For 11 crystals that contain boron, the minimum direct gaps were calculated with WC using SIESTA, and the results are collected in the table below. Prior to these calculations, all structures had been relaxed using PBEsol. Of the quantities tabulated, only the mean atomic mass is obtained from the formula rather than calculated.

| crystal | mean atomic mass (u) | minimum direct gap (eV) |
|---|---|---|
| YScBN3 (Imm2) | 31 | 0.8 |
| CsBSe3 (P2_1/c) | 76 | 1.7 |
| ScGaB2N4 (Amm2) | 24 | 2.0 |
| YInB2N4 (P2/m) | 35 | 2.3 |
| AlInBN3 (P2_1) | 32 | 2.7 |
| AlB2N3 (I-4m2) | 15 | 3.5 |
| ZnCdB4H16 (Cmm2) | 11 | 3.7 |
| LaSc3B4O12 (R32) | 25 | 4.3 |
| MgCdB4H16 (Cmm2) | 9 | 4.5 |
| CaCdB4H16 (Cmm2) | 10 | 5.0 |
| Mg3B2O6 (Pnnm) | 17 | 5.6 |

On balance, a larger minimum direct gap goes with a lower mean atomic mass in this set. An exception is YInB2N4 compared with YScBN3: although the minimum direct gap of YInB2N4 is larger (2.3 eV against 0.8 eV), its mean atomic mass is higher (35 u against 31 u). Likewise, AlInBN3 has a larger minimum direct gap than ScGaB2N4 (2.7 eV and 2.0 eV respectively), whereas its mean atomic mass, at 32 u, is higher than that of ScGaB2N4, at 24 u.